Calculated band gaps of crystals of four elements

Table 1 gives calculated values of band gaps for 11 crystals of four elements. The calculations used PW91 and were run in ABINIT. Before these calculations, all structures had been relaxed with PBEsol. The column of mean atomic masses is derived from the formulas, not from the calculations.

```
crystal	structure	mean atomic mass (u)	band gap (eV)
Zr2HfTiO8	I-42m	45	3.5
CaMgC2O6	R-3	18	5.1
ZrTi2TaSi4	Pm	60	0.0
ZnIn4CdO8	F-43m	55	1.2
VPbN2F2	Pm	54	0.0
KNa2BiF6	Fm-3m	41	3.3
KMgHBr2	Pmmm	45	4.2
Na3LuCdSe4	P-43m	75	0.0
ZrTiPb2O6	I4mm	65	2.3
SnPbTeSe	P2/m	133	0.0
ZrHfTi2Si4	Pm	60	0.0
```

In most cases, a higher mean atomic mass goes with a smaller band gap. The trend does not hold for ZrTiPb2O6 relative to VPbN2F2. The mean atomic mass is higher for ZrTiPb2O6 (65 u) than for VPbN2F2 (54 u). The band gap of ZrTiPb2O6 (2.3 eV) is nonetheless larger than that of VPbN2F2 (0.0 eV).